Table of band gap and surface energy for films that contain cadmium

The table lists the band gap and surface energy of 9 films that contain cadmium. All values were calculated with PBEsol in GPAW.

\begin{tabular}{lrrrr}
\hline
crystal & crystal structure & film & band gap (eV) & surface energy (J/m²) \\
\hline
Al2CdPt(10-10) & P-3m1 & 14.2 Å & 0.000 & 1.0 \\
Li2CdAg(110) & F-43m & 11.4 Å & 0.000 & 0.8 \\
Ba2CdAs2(100) & Cmc2\_1 & 6.8 Å & 0.657 & 0.8 \\
CdF2(110) & fluorite & 3.8 Å & 3.247 & 0.5 \\
CdO(001) & rock salt & 4.7 Å & 0.000 & 0.7 \\
MgCd3S4(010) & P2\_1/m & 9.5 Å & 0.000 & 0.8 \\
MgCdSe2(110) & I-42d & 10.6 Å & 1.920 & 0.4 \\
MgCdTe2(11-20) & R3m & 4.6 Å & 2.400 & 0.3 \\
CdSnAs2(11-20) & R-3m & 4.0 Å & 1.123 & 0.4 \\
\hline
\end{tabular}

No crystal in the table exceeds the surface energy of Al2CdPt(10-10), which is 1.0 J/m². None falls below that of MgCdTe2(11-20), which is 0.3 J/m². Crystals with a higher surface energy mostly have a smaller band gap. An exception appears with Ba2CdAs2(100) and CdO(001). With 0.8 J/m², Ba2CdAs2(100) has the higher surface energy, while CdO(001) has 0.7 J/m². The band gap of Ba2CdAs2(100), 0.657 eV, is larger than the 0.000 eV of CdO(001).